Below are the surface energy, band gap, ionisation energy and electron affinity of 11 films that contain hafnium. These were computed, not measured. We used PBEsol as run in VASP.

<table>
<tr><th>crystal</th><th>crystal structure</th><th>film</th><th>surface energy (J/m²)</th><th>band gap (eV)</th><th>ionisation energy (eV)</th><th>electron affinity (eV)</th></tr>
<tr><td>HfMoO5(100)</td><td>Pmn2_1</td><td>3.8 Å</td><td>0.42</td><td>2.46</td><td>6.8</td><td>4.345</td></tr>
<tr><td>HfSnS3(010)</td><td>Pnma</td><td>5.5 Å</td><td>0.66</td><td>1.56</td><td>5.8</td><td>4.237</td></tr>
<tr><td>BaHfS3(11-20)</td><td>P3m1</td><td>6.7 Å</td><td>0.11</td><td>2.00</td><td>5.4</td><td>3.425</td></tr>
<tr><td>HfTiO4(001)</td><td>C2/m</td><td>7.2 Å</td><td>0.88</td><td>3.06</td><td>7.2</td><td>4.126</td></tr>
<tr><td>HfSnO4(010)</td><td>P2_1/m</td><td>3.4 Å</td><td>1.03</td><td>2.83</td><td>7.8</td><td>4.971</td></tr>
<tr><td>HfCu2Se3(110)</td><td>C2/m</td><td>7.5 Å</td><td>0.58</td><td>1.03</td><td>5.3</td><td>4.237</td></tr>
<tr><td>HfSnS4(010)</td><td>Pc</td><td>12.6 Å</td><td>0.53</td><td>0.70</td><td>6.1</td><td>5.422</td></tr>
<tr><td>Y2Hf2O7(010)</td><td>C2/m</td><td>4.7 Å</td><td>1.35</td><td>3.19</td><td>5.1</td><td>1.924</td></tr>
<tr><td>HfCdO3(11-20)</td><td>R3c</td><td>11.0 Å</td><td>1.28</td><td>2.28</td><td>6.4</td><td>4.107</td></tr>
<tr><td>HfO2(100)</td><td>P4_2/nmc</td><td>14.2 Å</td><td>1.26</td><td>3.77</td><td>5.7</td><td>1.948</td></tr>
<tr><td>ZrHfO4(100)</td><td>Pmmn</td><td>8.9 Å</td><td>1.57</td><td>3.06</td><td>5.1</td><td>2.063</td></tr>
</table>

The ionisation energy was almost equal for HfSnS3(010) (5.8 eV) and HfO2(100) (5.7 eV). The electron affinity was not: 4.237 eV and 1.948 eV. Ionisation energy and electron affinity tended to rise together. A higher ionisation energy usually came with a larger electron affinity.

Compare HfTiO4(001) with HfSnS4(010). The ionisation energy of HfTiO4(001) was 7.2 eV, that of HfSnS4(010) was 6.1 eV. The electron affinity came to 4.126 eV and 5.422 eV. So the electron affinity of HfTiO4(001) was smaller, against the tendency. HfCdO3(11-20) and HfCu2Se3(110) also broke the trend. The ionisation energy of HfCdO3(11-20) was 6.4 eV, and that of HfCu2Se3(110) was 5.3 eV. So HfCdO3(11-20) had the higher ionisation energy. Even so, its electron affinity of 4.107 eV was smaller than the 4.237 eV of HfCu2Se3(110).